**Calculated volume per atom, density, minimum optical phonon frequency and maximum zone-centre phonon frequency without LO shift for crystals that contain arsenic**

The table below lists the volume per atom, density, minimum optical phonon frequency and maximum zone-centre phonon frequency without LO shift of 6 crystals that contain arsenic, all calculated with PW91 in VASP 6.6.1.

```
crystal	volume per atom (Å³)	density (g/cm³)	min. optical phonon at Γ (cm⁻¹)	max. phonon at Γ, no LO shift (cm⁻¹)
InAs (wurtzite)	29.6	5.324	38	201.5
GaAs (wurtzite)	23.7	5.069	56	254.2
AlGaSbAs (P3m1)	27.0	4.511	49	343.4
RuAs2 (Pnnm)	17.3	8.045	125	291.4
Cd2AsCl (P3m1)	30.8	4.515	30	197.9
AlInSbAs (Pmm2)	29.6	4.745	56	315.4
```

Most of the time, the crystals whose minimum optical phonon frequency is higher are the ones whose volume per atom is smaller. AlInSbAs and AlGaSbAs depart from this pattern. The minimum optical phonon frequency is higher for AlInSbAs (56 cm⁻¹) than for AlGaSbAs (49 cm⁻¹), yet the volume per atom of AlInSbAs, at 29.6 Å³, is larger than the 27.0 Å³ found for AlGaSbAs.